# Distance to the site's neighbours and change in volume per atom of point defects in crystals that contain nitrogen

The distance to the site's neighbours and change in volume per atom given below for 8 point defects in crystals that contain nitrogen come from calculations with MACE-MPA-0+D3(BJ) in MACE.

```
crystal  crystal structure                      defect  mean distance to neighbours (Å)  change in volume (%)
AlGa5N6               P3m1  As-doped, cell of 36 atoms                             2.29                 4.437
Sc3InN4             I4/mmm                     12.5% C                             2.28                 1.765
Sc5AlN6               P2/m   C-doped, cell of 24 atoms                             2.24                 1.303
TaNbN2                  Cm  Hf-doped, cell of 32 atoms                             2.22                 0.639
MgSiN2              Pna2_1  Zn-doped, cell of 32 atoms                             2.07                -0.197
GeSn2N4                 Pm                    12.5% Al                             1.90                -4.527
AlN               wurtzite                     2.78% C                             1.90                 0.310
Si3N4                I-43d                     6.25% O                             1.83                 0.424
```

As a rule, though not in every case, the crystals with a larger change in volume per atom are also those with a larger distance to the site's neighbours. Si3N4 with 6.25% O and Zn-doped MgSiN2 go against this tendency: with a change in volume per atom of 0.424 %, Si3N4 with 6.25% O exceeds Zn-doped MgSiN2 (-0.197 %) in this respect, yet its distance to the site's neighbours, 1.83 Å, is smaller than that of Zn-doped MgSiN2, 2.07 Å. As-doped AlGa5N6 stands out with the largest distance to the site's neighbours, 2.29 Å, whereas the smallest value, 1.83 Å, is found for Si3N4 with 6.25% O.